# Crystals that contain indium: density and minimum optical phonon frequency

For 14 crystals that contain indium, the table gives the density and minimum optical phonon frequency as calculated with SevenNet-l3i5 in SevenNet.

| crystal | density (g/cm³) | min. optical phonon at Γ (cm⁻¹) |
|---|---|---|
| Th2In (I4/mcm) | 10.41 | 38.0 |
| InPd2Ge (C222) | 9.45 | −53.4 |
| In3Cu5O4 (C2) | 6.22 | −42.8 |
| LiInO2 (P4/mmm) | 6.02 | −348.5 |
| YAl2InN4 (P2/m) | 5.86 | 112.0 |
| In5Sb4As (R3m) | 5.36 | 21.4 |
| GaInAs2 (P-4m2) | 5.20 | 68.5 |
| In4CO4 (Cmc2_1) | 5.16 | 48.5 |
| AlGa2In2Sb5 (Imm2) | 5.15 | 34.0 |
| LaIn3B4O12 (R32) | 5.00 | −32.2 |
| Sc5InN6 (Cmmm) | 4.97 | 146.0 |
| In2AsP (P-4m2) | 4.97 | 61.9 |
| Al3InSb3As (R3m) | 4.39 | 29.7 |
| Li3InS2 (Cmme) | 2.12 | −68.2 |

Sorting by minimum optical phonon frequency does not bring the density into any recognisable order for this set. For the density, the extremes are Th2In at 10.41 g/cm³ and Li3InS2 at 2.12 g/cm³. Imaginary phonon frequencies appear in this table with a minus sign. Any such value indicates that the structure, as given, is not stable. Calculations of this kind do not show whether all of these crystals can be made, and some of them exist only on paper.